Mean nearest-neighbour distance, formation energy and band gap of crystals that contain calcium

I calculated the mean nearest-neighbour distance, formation energy and band gap of 15 crystals that contain calcium with rev-vdW-DF2, using VASP 6.6.1, and collect the results in the table below. The mean atomic mass follows from the formula and does not depend on the calculations.

| crystal | structure | mean atomic mass (u) | mean nearest-neighbour distance (Å) | formation energy (eV/atom) | band gap (eV) |
|---|---|---|---|---|---|
| CaFeCO2 | P4/mmm | 28 | 2.029 | -0.948 | 0.00 |
| CaSiTe3 | R3m | 90 | 2.910 | -0.425 | 0.00 |
| Ca2CuCl2O2 | I4/mmm | 35 | 2.323 | -2.272 | 0.00 |
| CaZnSn2Se4 | P4mm | 82 | 2.753 | -0.667 | 0.00 |
| Ca2Zr2Te3Se3 | Amm2 | 88 | 2.810 | -1.145 | 0.00 |
| Ca3Cu2Cl2O4 | I4/mmm | 35 | 2.240 | -2.179 | 0.00 |
| CaCdTeO | Cmcm | 74 | 2.476 | -1.224 | 0.00 |
| CaCdSnO3 | P4mm | 53 | 2.244 | -1.692 | 0.16 |
| CaSn3O4 | Cm | 58 | 2.172 | -1.737 | 1.06 |
| Ca3SnI8 | P3m1 | 105 | 3.149 | -1.681 | 2.07 |
| CaZnBr4 | P2/m | 71 | 2.708 | -1.660 | 2.75 |
| CaSnCl4 | P4/nmm | 50 | 2.750 | -1.691 | 2.81 |
| CaPbCl4 | P4/nmm | 65 | 2.793 | -1.728 | 3.05 |
| Ca2MgO3 | Immm | 25 | 2.249 | -3.052 | 4.15 |
| CaCl2 | R-3m | 37 | 2.747 | -2.588 | 5.10 |

I observe a general tendency for the mean nearest-neighbour distance to be larger in crystals whose mean atomic mass is higher, with some exceptions. The trend breaks down for CaSn3O4 relative to Ca2CuCl2O2. Its mean atomic mass is higher, at 58 u against 35 u, but its mean nearest-neighbour distance is smaller, at 2.172 Å against 2.323 Å. I find the largest mean nearest-neighbour distance for Ca3SnI8 (3.149 Å) and the smallest mean nearest-neighbour distance for CaFeCO2 (2.029 Å). I note that such calculations cannot tell whether each of these crystals can actually be made, and some exist only as hypothetical structures.